## Table of change in volume per atom and distance to the site's neighbours for point defects in crystals that contain indium

The change in volume per atom and distance to the site's neighbours listed here for 7 point defects in crystals that contain indium are calculated values (vdW-DF3-opt2, Quantum ESPRESSO 7.5).

```
crystal,crystal structure,defect,change in volume (%),mean distance to neighbours (Å)
In2CdO4,spinel,25% Ga,-4.51,2.0529
In2Ge2O7,C2/m,"Si-doped, cell of 33 atoms",-2.05,1.6485
InSe,P-6m2,"Ir-doped, cell of 32 atoms",-1.62,2.4421
AlInP2,I-42d,"Cd-doped, cell of 32 atoms",-0.14,2.5579
CuInS2,I-42d,"P-doped, cell of 32 atoms",-0.04,2.3630
InSb,zinc blende,"Na-doped, cell of 32 atoms",0.49,2.9079
InAs,zinc blende,"Te-doped, cell of 32 atoms",2.12,2.8313
```

Sorting by distance to the site's neighbours roughly sorts by change in volume per atom as well, with larger changes in volume per atom mostly among crystals of larger distance to the site's neighbours. Not every pair fits. Although the distance to the site's neighbours of In2CdO4 with 25% Ga is larger than that of Si-doped In2Ge2O7 (2.0529 Å, 1.6485 Å), its change in volume per atom, -4.51 %, is smaller than the -2.05 % of Si-doped In2Ge2O7.